### Single layers, calculated ionisation energy, mean nearest-neighbour distance, electron affinity and minimum direct gap

The table below lists the ionisation energy, mean nearest-neighbour distance, electron affinity and minimum direct gap of 8 single layers, all calculated with r2SCAN+D3(BJ) in VASP.

| crystal | ionisation energy (eV) | mean nearest-neighbour distance (Å) | electron affinity (eV) | minimum direct gap (eV) |
|---|---|---|---|---|
| BN | 6.032 | 1.44 | 0.80 | 5.4 |
| BeCl2 | 7.995 | 2.25 | 1.42 | 7.0 |
| As2O3 | 6.290 | 1.78 | 1.81 | 4.8 |
| AsPO4 | 9.131 | 1.58 | 4.15 | 5.0 |
| GaIn5Se4S2 | 6.278 | 2.55 | 4.31 | 2.1 |
| InS | 6.633 | 2.52 | 4.31 | 2.4 |
| WS3 | 5.959 | 2.19 | 4.67 | 1.3 |
| Bi2TeSe2 | 6.163 | 2.94 | 4.68 | 1.7 |

The largest minimum direct gap in the table belongs to BeCl2 (7.0 eV), and the smallest to WS3 (1.3 eV). Taken across the table, the crystals with the larger minimum direct gap mostly show the smaller electron affinity. BeCl2 goes against this: its minimum direct gap is larger than that of BN (7.0 eV against 5.4 eV), yet its electron affinity is larger (1.42 eV against 0.80 eV). Taking only the 3 crystals that contain sulfur gives a mean minimum direct gap of 1.9 eV. The rest of the table gives 4.8 eV.